For 7 lithium-doped crystals, the table reports the distance to the site's neighbours, substitution energy, density of states near the Fermi level and change in volume per atom as calculated with PBEsol in Quantum ESPRESSO.

```
crystal  crystal structure                      defect  mean distance to neighbours (Å)  substitution energy (eV)  DOS within 0.4 eV of the Fermi level (states/eV per atom)  change in volume (%)
Ti3Au                Pm-3n  Li-doped, cell of 32 atoms                             2.84                     3.030                                                       1.14                 0.138
Ti4Cu2O              F-43m  Li-doped, cell of 28 atoms                             2.45                     0.841                                                       1.02                 0.179
YZn              CsCl type  Li-doped, cell of 32 atoms                             3.10                     0.738                                                       0.93                 0.595
YAlPd                P-62m  Li-doped, cell of 27 atoms                             2.93                     2.130                                                       0.68                 0.719
Al4CuRh               I422  Li-doped, cell of 24 atoms                             2.58                     0.599                                                       0.41                 0.342
CdO              rock salt  Li-doped, cell of 32 atoms                             2.33                    -0.243                                                       0.40                -1.702
MgCuSn        half-Heusler  Li-doped, cell of 24 atoms                             2.65                     0.195                                                       0.34                -0.962
```

The table places Li-doped YAlPd at the top in change in volume per atom with 0.719 % and Li-doped CdO at the bottom with -1.702 %. Crystals with a larger distance to the site's neighbours tend to have a larger change in volume per atom as well, though not in every case. One exception involves Li-doped Ti3Au and Li-doped Al4CuRh. The distance to the site's neighbours of Li-doped Ti3Au (2.84 Å) exceeds that of Li-doped Al4CuRh (2.58 Å), while its change in volume per atom (0.138 %) is smaller than that of Li-doped Al4CuRh (0.342 %).

The defects are neutral, and their energies refer to atoms exchanged with the pure elements.